## Table of density and volume per atom for crystals that contain nitrogen

Calculations with PET-OMAD-S, carried out in UPET 0.3.1, gave the density and volume per atom of 11 crystals that contain nitrogen shown in the table. The mean atomic mass in the table was obtained from the chemical formula and was not a result of the calculations.

| crystal | mean atomic mass (u) | density (g/cm³) | volume per atom (Å³) |
|---|---|---|---|
| Sc3GaN4 (R-3m) | 32.6 | 5.058 | 10.69 |
| YScAlN3 (P2/c) | 33.8 | 4.975 | 11.29 |
| ZrTi3N4 (P4/mmm) | 36.4 | 6.024 | 10.02 |
| Mg4SiSn3N8 (R3m) | 37.1 | 4.663 | 13.21 |
| Ti4AlCoN2 (P-6m2) | 38.2 | 5.268 | 12.03 |
| Al2Ga3InN6 (R3) | 38.5 | 5.477 | 11.67 |
| ScInN2 (R-3m) | 46.9 | 6.585 | 11.84 |
| GaInN2 (Cm) | 53.1 | 6.614 | 13.34 |
| Hf3Ge3N8 (R-3m) | 61.8 | 8.851 | 11.60 |
| TaNb3CN3 (P4mm) | 64.2 | 10.028 | 10.63 |
| Pt2NCl (P-4m2) | 109.9 | 12.172 | 14.99 |

When the crystals were compared pairwise, the one with the higher density usually also had the higher mean atomic mass. The trend was broken by Sc3GaN4 and Mg4SiSn3N8: although the density was higher for Sc3GaN4 (5.058 g/cm³) than for Mg4SiSn3N8 (4.663 g/cm³), the mean atomic mass of Sc3GaN4 was lower, at 32.6 u against 37.1 u. Mg4SiSn3N8 has heavier atoms than Sc3GaN4 but is still less dense. The reason is that its atoms take up more room, at 13.21 Å³ per atom compared with 10.69 Å³.